### A table of crystals of the Cu3Au type with their densities of states near the Fermi level

Let us work through a set of 14 crystals of the Cu3Au type. Their densities of states near the Fermi level were calculated with FLEUR at the PBE level and are listed below. The atomic positions and cell shapes were taken from a relaxation with PBEsol. The mean atomic mass is not a result of the calculations. It follows directly from the chemical formula.

\begin{tabular}{lrr}
\hline
crystal & DOS within 0.2 eV of the Fermi level (states/eV per atom) & mean atomic mass (u) \\
\hline
ScAl3 & 0.315 & 31 \\
AlPt3 & 0.657 & 153 \\
CuHg3 & 0.337 & 166 \\
GaPt3 & 0.633 & 164 \\
MnPt3 & 0.794 & 160 \\
NiMo3 & 0.810 & 87 \\
TiAl3 & 0.580 & 32 \\
PtRu3 & 0.990 & 125 \\
LaBi3 & 0.561 & 191 \\
FeNi3 & 0.736 & 58 \\
TaCo3 & 0.920 & 89 \\
Cu3Pt & 0.437 & 96 \\
Mg3Al & 0.405 & 25 \\
Li3Cu & 0.368 & 21 \\
\hline
\end{tabular}

In this set of crystals, knowing the density of states near the Fermi level tells us little about the mean atomic mass.